# Results for crystals that contain nitrogen: band gap and effective electron mass

The table gives band gap and effective electron mass for 9 crystals that contain nitrogen, calculated with revPBE in SIESTA 5.4.2. Before these calculations, each structure was relaxed using PBE. Mean atomic mass is taken from the formula rather than calculated.

```
crystal,band gap (eV),electron mass (mₑ),mean atomic mass (u)
B6Sb5N (P31m),0.5,0.31,57.3
LaSc2In2N5 (R3m),0.9,0.63,52.8
YSc2In2N5 (R3m),1.3,0.55,47.8
AlGaInN3 (Cm),1.3,0.16,42.3
Sc2AlIn2N5 (R3m),1.8,0.58,41.7
Sc4AlIn2N7 (Imm2),1.1,0.34,38.2
Y2ScBN4 (Cm),1.7,0.48,36.2
ScAlGa2N4 (Pm),2.7,0.27,33.4
Si3N4 (Fd-3m),3.3,0.38,20.0
```

As a rule, though with exceptions, a crystal with a higher mean atomic mass here has a smaller band gap. Not every pair follows the tendency. YSc2In2N5 has a higher mean atomic mass than Sc4AlIn2N7 (47.8 u and 38.2 u), but its band gap is larger (1.3 eV and 1.1 eV). Of the crystals listed, Si3N4 has the largest band gap (3.3 eV). The smallest belongs to B6Sb5N (0.5 eV). Taking the 5 crystals that contain indium, the band gap averages 1.3 eV, against 2.0 eV for the remainder.